### Crystals of space group P-4m2: computed band gaps

Calculations with LAK, carried out in VASP 6.6.1, give the band gaps of the 13 crystals of space group P-4m2 listed below. Relaxed structures were taken from a prior step with PBEsol. No calculation is needed for the mean atomic mass, which is given by the formula.

\begin{tabular}{lrr}
\hline
crystal & band gap (eV) & mean atomic mass (u) \\
\hline
ScGaN2 & 2.7 & 35.7 \\
ZrHfTi2O8 & 2.8 & 41.1 \\
Zr3HfO8 & 4.8 & 48.3 \\
Si3Sn & 0.8 & 50.7 \\
ZrHfSn2O8 & 4.1 & 52.9 \\
LuNbO4 & 2.3 & 55.3 \\
WSiC2 & 0.0 & 59.0 \\
LiCuPbN2 & 0.0 & 61.1 \\
Al2SbAs & 1.4 & 62.7 \\
Ga2SbAs & 0.6 & 84.0 \\
AlPtMo6 & 0.0 & 99.7 \\
In2SbAs & 0.2 & 106.6 \\
Fe2Co3Pt3 & 0.0 & 109.2 \\
\hline
\end{tabular}

Each step of the series Al2SbAs 1.4 eV, Ga2SbAs 0.6 eV, In2SbAs 0.2 eV, in which one element is exchanged for the next heavier member of its group, brings a drop in band gap. On the whole, a higher mean atomic mass goes with a smaller band gap in this table. Compared with WSiC2, Ga2SbAs has the higher mean atomic mass (84.0 u against 59.0 u). Even so, its band gap is larger: 0.6 eV against 0.0 eV. Another counterexample is provided by In2SbAs and LiCuPbN2. With 106.6 u, In2SbAs has a higher mean atomic mass than LiCuPbN2, which has 61.1 u, but the band gap of In2SbAs, 0.2 eV, is larger than that of LiCuPbN2, 0.0 eV. Taken on their own, the 3 crystals that contain zirconium give a mean band gap of 3.9 eV, against 0.8 eV for the rest.